The following lattice parameter b, bulk modulus and lattice parameter c of 8 crystals of space group Fmm2 that contain tin were calculated with UPET at the PET-OMAD-S level.

```
crystal        b (Å)  bulk modulus (GPa)    c (Å)
Si3Sn         9.6470                  66  10.1468
CuAg11Sn4    11.7302                  93  10.2736
Si2GeSn       9.7198                  61  10.3173
Ge3Sn         9.9780                  51  10.4806
Si2Ge4SnPb    8.3174                  57  11.7907
Si3Ge2Sn2Pb   8.4232                  56  11.9010
Si2Ge2Sn3Pb   8.6239                  51  12.3557
SiGe2Sn2Pb3   9.0005                  42  12.6067
```

Crystals with a larger lattice parameter c mostly have a lower bulk modulus, though not without exception. Compare Si3Ge2Sn2Pb with Ge3Sn: the lattice parameter c is 11.9010 Å against 10.4806 Å, while the bulk modulus is 56 GPa against 51 GPa, so the bulk modulus of Si3Ge2Sn2Pb is higher despite its larger lattice parameter c.